For 14 point defects in crystals that contain nitrogen, the distance to the site's neighbours, density of states near the Fermi level and change in volume per atom were calculated at the PBEsol level using VASP 6.6.1. The results are collected in the following table.

```
crystal,crystal structure,defect,mean distance to neighbours (Å),DOS within 0.4 eV of the Fermi level (states/eV per atom),change in volume (%)
WMoN2,P6_3/mmc,25% Sb,2.662,0.4,7.6
AlIn2AsN2,Pm,25% Se,2.582,0.2,15.0
ZrHf3C2N2,Pmm2,25% O,2.357,0.2,0.3
Nb2MoN3,P-6m2,"S-doped, cell of 24 atoms",2.323,0.3,3.6
Ti2MoCN2,P-6m2,"P-doped, cell of 24 atoms",2.316,0.6,4.6
Ti3VC2N2,R3m,12.5% S,2.312,0.4,3.1
Nb2W3C2N3,P3m1,12.5% Hf,2.305,0.3,0.5
TaNbCN,P3m1,11.1% O,2.269,0.5,0.1
Hf5TiN6,P4/mmm,20% Zr,2.253,0.3,0.7
Zr3HfN4,R-3m,"W-doped, cell of 32 atoms",2.234,0.3,-1.2
ScN,rock salt,6.25% Zr,2.224,0.1,0.2
Nb2Cr2CN,P4mm,"Zr-doped, cell of 24 atoms",2.209,0.5,1.2
WN,WC type,12.5% Mo,2.201,0.5,-0.2
Al2PN,R-3m,"C-doped, cell of 28 atoms",2.111,0.2,-0.1
```

The distance to the site's neighbours ranges from 2.111 Å for C-doped Al2PN to 2.662 Å for WMoN2 with 25% Sb. The change in volume per atom and the distance to the site's neighbours tend to rise together: where the change in volume per atom is larger, the distance to the site's neighbours is usually larger too. The trend does not hold for every pair. Zr-doped Nb2Cr2CN has the larger change in volume per atom (1.2 % against 0.1 %), yet its distance to the site's neighbours is smaller than that of TaNbCN with 11.1% O (2.209 Å against 2.269 Å). Likewise, Ti3VC2N2 with 12.5% S has a larger change in volume per atom than ZrHf3C2N2 with 25% O, 3.1 % against 0.3 %, while the distance to the site's neighbours of Ti3VC2N2 with 12.5% S is smaller than that of ZrHf3C2N2 with 25% O, 2.312 Å against 2.357 Å. For the 3 entries that contain molybdenum, the distance to the site's neighbours averages 2.434 Å. For all other entries it averages 2.278 Å.